## Computed minimum optical phonon frequency, density and mean nearest-neighbour distance across crystals of space group I-4

Below are 8 crystals of space group I-4 with their minimum optical phonon frequency, density and mean nearest-neighbour distance. All values were calculated in VASP at the PBEsol level.

```json
[
  {"crystal": "Ag2HgI4", "min. optical phonon at Γ (cm⁻¹)": 28.1, "density (g/cm³)": 6.11, "mean nearest-neighbour distance (Å)": 2.7945},
  {"crystal": "MgGaInTe4", "min. optical phonon at Γ (cm⁻¹)": 50.1, "density (g/cm³)": 5.22, "mean nearest-neighbour distance (Å)": 2.6853},
  {"crystal": "InCdAgSiSe4", "min. optical phonon at Γ (cm⁻¹)": 14.9, "density (g/cm³)": 5.03, "mean nearest-neighbour distance (Å)": 2.6221},
  {"crystal": "MoSnSe4", "min. optical phonon at Γ (cm⁻¹)": 17.0, "density (g/cm³)": 4.93, "mean nearest-neighbour distance (Å)": 2.4016},
  {"crystal": "SiSnS4", "min. optical phonon at Γ (cm⁻¹)": 87.8, "density (g/cm³)": 3.10, "mean nearest-neighbour distance (Å)": 2.1791},
  {"crystal": "AlIn2SbN4", "min. optical phonon at Γ (cm⁻¹)": 73.8, "density (g/cm³)": 6.10, "mean nearest-neighbour distance (Å)": 2.0239},
  {"crystal": "Ga4InN5", "min. optical phonon at Γ (cm⁻¹)": 156.0, "density (g/cm³)": 6.37, "mean nearest-neighbour distance (Å)": 1.9671},
  {"crystal": "VBO4", "min. optical phonon at Γ (cm⁻¹)": 80.8, "density (g/cm³)": 2.31, "mean nearest-neighbour distance (Å)": 1.5006}
]
```

On the whole, crystals with a larger mean nearest-neighbour distance have a lower minimum optical phonon frequency, though not without exception. Compare Ag2HgI4 with InCdAgSiSe4: Ag2HgI4 has the larger mean nearest-neighbour distance (2.7945 Å against 2.6221 Å) but the higher minimum optical phonon frequency (28.1 cm⁻¹ against 14.9 cm⁻¹). MgGaInTe4 and MoSnSe4 likewise break the pattern. Although the mean nearest-neighbour distance of MgGaInTe4 is larger (2.6853 Å against 2.4016 Å), its minimum optical phonon frequency is higher (50.1 cm⁻¹ against 17.0 cm⁻¹). Ga4InN5 has the highest minimum optical phonon frequency, at 156.0 cm⁻¹. InCdAgSiSe4 has the lowest, at 14.9 cm⁻¹.